Crystals of three elements, calculated density, mean nearest-neighbour distance and minimum direct gap

Calculated density, mean nearest-neighbour distance and minimum direct gap of 13 crystals of three elements (AM05, SIESTA). Unlike the other columns, the mean atomic mass is taken from the formula.

| crystal | structure | density (g/cm³) | mean nearest-neighbour distance (Å) | mean atomic mass (u) | minimum direct gap (eV) |
|---|---|---|---|---|---|
| GeSnO4 | Cmmm | 6.35 | 1.949 | 42.56 | 0.33 |
| Pb3SeS2 | P-3m1 | 7.74 | 2.999 | 127.45 | 0.43 |
| Zn4CdO5 | I-4m2 | 5.96 | 2.000 | 45.39 | 0.50 |
| Hg4SiS6 | Cc | 6.56 | 2.359 | 92.98 | 0.57 |
| MgSiP2 | I-42d | 2.25 | 2.335 | 28.58 | 1.24 |
| KMgSb | P4/nmm | 3.22 | 3.157 | 61.72 | 1.38 |
| Mg2SnO4 | spinel | 4.73 | 2.027 | 33.05 | 1.84 |
| CsPbI3 | Cmcm | 5.33 | 3.344 | 144.16 | 2.36 |
| AlCuO2 | R-3m | 5.08 | 1.873 | 30.63 | 2.67 |
| MgTi2O5 | Cmcm | 3.63 | 1.890 | 25.00 | 2.87 |
| LiHS | Pcca | 1.37 | 1.760 | 13.34 | 3.36 |
| Rb2HgF4 | I4/mmm | 5.24 | 2.375 | 63.93 | 3.65 |
| BAsO4 | I-4 | 3.63 | 1.521 | 24.95 | 4.72 |

- Density and mean atomic mass tend to rise together.
- The trend does not hold for AlCuO2 and KMgSb. AlCuO2 has the higher density, 5.08 g/cm³ against 3.22 g/cm³, but its mean atomic mass is lower, 30.63 u against 61.72 u.
- KMgSb has heavier atoms yet is less dense than AlCuO2, because they take up more room: 31.9 Å³ per atom against 10.0 Å³.
- The density ranges from 1.37 g/cm³ for LiHS to 7.74 g/cm³ for Pb3SeS2.
- For CsPbI3 the density is 5.33 g/cm³ and the mean atomic mass 144.16 u, for Rb2HgF4 they are 5.24 g/cm³ and 63.93 u. Similar density, clearly different mean atomic mass.
- For the 4 crystals that contain magnesium, the density averages 3.46 g/cm³. The remaining crystals average 5.25 g/cm³.